For 8 crystals of space group R3m we tabulate the density, volume per atom and minimum direct gap. These are computed results, obtained with WC using GPAW. Bear in mind that the mean atomic mass is a property of the formula alone and not an output of the calculations.

```
crystal	mean atomic mass (u)	density (g/cm³)	volume per atom (Å³)	minimum direct gap (eV)
AgGaS2	60.43	5.355	18.7	0.7
BaTiO3	46.64	6.053	12.8	2.6
NaSeCN	31.99	2.443	21.7	3.4
ZrSiC2	35.83	4.526	13.1	1.0
RbBrO3	42.67	3.948	17.9	3.6
ZnBeSe2	58.08	4.911	19.6	2.2
InBN2	38.41	6.136	10.4	0.8
ScBN2	20.95	3.555	9.8	2.6
```

Of the crystals listed, InBN2 has the highest density (6.136 g/cm³) and NaSeCN the lowest (2.443 g/cm³). The minimum direct gap and the density tend to move in opposite directions: a larger minimum direct gap mostly goes with a lower density. Compare BaTiO3 with ZrSiC2. The minimum direct gap is 2.6 eV for BaTiO3 and 1.0 eV for ZrSiC2, so BaTiO3 has the larger minimum direct gap, but its density is higher: 6.053 g/cm³ against 4.526 g/cm³.